Crystals of space group P-42m: density and volume per atom

The table below lists the density and volume per atom of 17 crystals of space group P-42m, calculated at the SevenNet-0 level with SevenNet 0.13.0. Unlike the other columns, the mean atomic mass is fixed by the formula and not calculated.

```json
[
  {"crystal": "HfTi3O8", "density (g/cm³)": 6.05, "volume per atom (Å³)": 10.3, "mean atomic mass (u)": 37.5},
  {"crystal": "CaCdHg6S8", "density (g/cm³)": 6.07, "volume per atom (Å³)": 27.6, "mean atomic mass (u)": 100.8},
  {"crystal": "Zn2CdSb2P4", "density (g/cm³)": 4.63, "volume per atom (Å³)": 24.3, "mean atomic mass (u)": 67.8},
  {"crystal": "Al2GaInN4", "density (g/cm³)": 5.01, "volume per atom (Å³)": 12.2, "mean atomic mass (u)": 36.8},
  {"crystal": "Mg5CdSb4", "density (g/cm³)": 4.04, "volume per atom (Å³)": 29.7, "mean atomic mass (u)": 72.1},
  {"crystal": "ScGaB2N4", "density (g/cm³)": 4.38, "volume per atom (Å³)": 9.1, "mean atomic mass (u)": 24.0},
  {"crystal": "ZrHf2GeO8", "density (g/cm³)": 8.18, "volume per atom (Å³)": 11.0, "mean atomic mass (u)": 54.1},
  {"crystal": "Hf2TiNbO8", "density (g/cm³)": 7.97, "volume per atom (Å³)": 10.9, "mean atomic mass (u)": 52.1},
  {"crystal": "HfGe3O8", "density (g/cm³)": 6.98, "volume per atom (Å³)": 10.4, "mean atomic mass (u)": 43.7},
  {"crystal": "Zr3HfO8", "density (g/cm³)": 6.91, "volume per atom (Å³)": 11.6, "mean atomic mass (u)": 48.3},
  {"crystal": "ScAlGa2N4", "density (g/cm³)": 4.57, "volume per atom (Å³)": 12.1, "mean atomic mass (u)": 33.4},
  {"crystal": "Mg2CdCu3P4", "density (g/cm³)": 4.36, "volume per atom (Å³)": 18.1, "mean atomic mass (u)": 47.6},
  {"crystal": "MgZn5Sb4", "density (g/cm³)": 5.26, "volume per atom (Å³)": 26.5, "mean atomic mass (u)": 83.8},
  {"crystal": "ScAl2InN4", "density (g/cm³)": 4.35, "volume per atom (Å³)": 12.9, "mean atomic mass (u)": 33.7},
  {"crystal": "Li2AuAsTe4", "density (g/cm³)": 5.34, "volume per atom (Å³)": 30.9, "mean atomic mass (u)": 99.5},
  {"crystal": "InAgO", "density (g/cm³)": 6.32, "volume per atom (Å³)": 20.9, "mean atomic mass (u)": 79.6},
  {"crystal": "In4SbAs2P", "density (g/cm³)": 5.20, "volume per atom (Å³)": 30.4, "mean atomic mass (u)": 95.2}
]
```

For volume per atom, the extremes are Li2AuAsTe4 at 30.9 Å³ and ScGaB2N4 at 9.1 Å³, the former being the largest and the latter the smallest in the table. The data suggest that the mean atomic mass is generally higher for crystals with a larger volume per atom.

This does not hold for every pair. ScAl2InN4 has the larger volume per atom (12.9 Å³ against 10.9 Å³ for Hf2TiNbO8), yet its mean atomic mass is lower: 33.7 u against 52.1 u. Another departure from the trend is seen with ScAlGa2N4 and HfGe3O8. The volume per atom of ScAlGa2N4 is larger than that of HfGe3O8 (12.1 Å³ against 10.4 Å³), but the mean atomic mass of ScAlGa2N4 is lower, at 33.4 u compared with 43.7 u. For the 4 entries that contain antimony, the mean volume per atom is 27.7 Å³. The remaining entries have a mean of 15.2 Å³.